Table of band gap on the k-point mesh and maximum atomic spin moment for crystals of four elements

I ran r2SCAN calculations in VASP 6.6.1 for 9 crystals of four elements, and the table gives their band gap on the k-point mesh and maximum atomic spin moment. The crystal structures used here had been relaxed beforehand with PBE+U. Gaps under 0.1 eV are given as zero. The mean atomic mass column is derived from the formulas, not from the calculations.

```
crystal,structure,gap on the k-point mesh (eV),max. spin moment of an atom (μB),mean atomic mass (u)
LiMnCu2F7,P-1,0.2,4.6,29.27
Zn4InFeO7,P6_3/mmc,0.3,4.1,41.86
Li4CoRuO6,C2,1.2,2.0,23.65
Ca2CrPO6,Cmc2_1,0.6,2.8,25.91
Li6TiFe5O12,C2,0.0,4.1,23.36
Na3Cr2CoO6,C2/m,1.7,2.9,27.32
CsBeNiF6,Imma,0.9,2.2,34.96
BaV2Fe2O8,P1,0.4,3.7,36.84
MgTl2FeF6,Cmmm,0.0,3.7,60.29
```

The maximum atomic spin moment and the band gap on the k-point mesh tend to move in opposite directions in this set. Against this trend, Zn4InFeO7 has a band gap on the k-point mesh of 0.3 eV, which is larger than the 0.0 eV of MgTl2FeF6, although its maximum atomic spin moment of 4.1 μB is larger than the 3.7 μB of MgTl2FeF6. I split the table into the 4 crystals that contain iron and the others. The mean band gap on the k-point mesh is 0.2 eV in the first group and 0.9 eV in the second.